For 8 crystals of space group Cmmm we calculated density of states near the Fermi level and formation energy with PBEsol, using CP2K, and collected the results in the table. The column for mean atomic mass is taken from the formula, not from the calculations.

| crystal | mean atomic mass (u) | DOS within 0.2 eV of the Fermi level (states/eV per atom) | formation energy (eV/atom) |
|---|---|---|---|
| ZrNb3 | 92.5 | 1.58 | 0.056 |
| Co2Ni5Pt | 75.8 | 1.40 | -0.018 |
| TiMo | 71.9 | 1.13 | -0.087 |
| NbSbS4 | 57.2 | 0.32 | -0.460 |
| V4AlGaB4 | 34.4 | 0.92 | -0.603 |
| Hf2TiN | 104.7 | 0.60 | -1.026 |
| HfTi2CrN4 | 47.8 | 0.47 | -1.664 |
| NbWO4 | 56.8 | 0.47 | -2.278 |

Crystals with a higher density of states near the Fermi level mostly have a higher formation energy as well. Compare Hf2TiN with NbSbS4. With 0.60 states/eV per atom, Hf2TiN has a higher density of states near the Fermi level than NbSbS4 (0.32 states/eV per atom), and still its formation energy of -1.026 eV/atom is lower than that of NbSbS4, which is -0.460 eV/atom. ZrNb3 tops the table in density of states near the Fermi level with 1.58 states/eV per atom, while NbSbS4 comes last with 0.32 states/eV per atom.